Table of calculated Poisson's ratio, minimum optical phonon frequency and Debye temperature for crystals that contain palladium

For 10 crystals that contain palladium, the Poisson's ratio, minimum optical phonon frequency and Debye temperature were calculated with MEAM. The calculations were performed with LAMMPS 22 Jul 2025, and the results are collected in the table.

| crystal | Poisson's ratio | min. optical phonon at Γ (cm⁻¹) | elastic Debye temperature (K) |
|---|---|---|---|
| Co3Pd (C2/m) | 0.29 | 122.16 | 532 |
| Co4Pd (I4/mmm) | 0.29 | 113.92 | 482 |
| Ni5Pd (P2/m) | 0.31 | 117.57 | 429 |
| Ni5Pd (C2/m) | 0.31 | 131.44 | 426 |
| Ni4Pd (C2/m) | 0.32 | 139.66 | 414 |
| Ni3Pd (Pmmm) | 0.32 | 136.51 | 405 |
| Ni2Pd (Immm) | 0.33 | 158.05 | 381 |
| NiPd5 (P-3m1) | 0.37 | 48.76 | 300 |
| FePd3 (Pmmn) | 0.38 | 88.21 | 284 |
| Cu2Pd5 (C2/m) | 0.39 | 87.62 | 276 |

In general, a higher Poisson's ratio is accompanied by a lower Debye temperature.